**Computed product of resistivity and mean free path, electron–phonon coupling constant and formation energy for a set of crystals of space group I4/mmm**

The following values of product of resistivity and mean free path, electron–phonon coupling constant and formation energy for 9 crystals of space group I4/mmm are calculated, not measured. The calculations used PBEsol as implemented in the unnamed code.

| crystal | resistivity × mean free path (×10⁻¹⁶ Ω m²) | electron–phonon coupling λ | formation energy (eV/atom) |
|---|---|---|---|
| InPd3 | 11.2 | 0.127 | -0.46 |
| CaCo2Ge2 | 16.7 | 0.171 | -0.52 |
| CaCu2Ge2 | 12.2 | 0.311 | -0.42 |
| HfRu2Si2 | 13.3 | 0.429 | -0.76 |
| Nb3Cu2 | 9.9 | 0.478 | 0.03 |
| PtRhRu2 | 3.8 | 0.501 | 0.05 |
| TiTa2C3 | 8.6 | 0.546 | -0.81 |
| Ta2W | 6.1 | 0.547 | -0.07 |
| Ti2NbCN2 | 8.3 | 0.581 | -1.45 |

The product of resistivity and mean free path and the electron–phonon coupling constant tend to move in opposite directions across the table. Compare HfRu2Si2 and InPd3: the electron–phonon coupling constant is larger for HfRu2Si2 (0.429 as opposed to 0.127), yet the product of resistivity and mean free path of HfRu2Si2 is larger, at 13.3 ×10⁻¹⁶ Ω m² against 11.2 ×10⁻¹⁶ Ω m².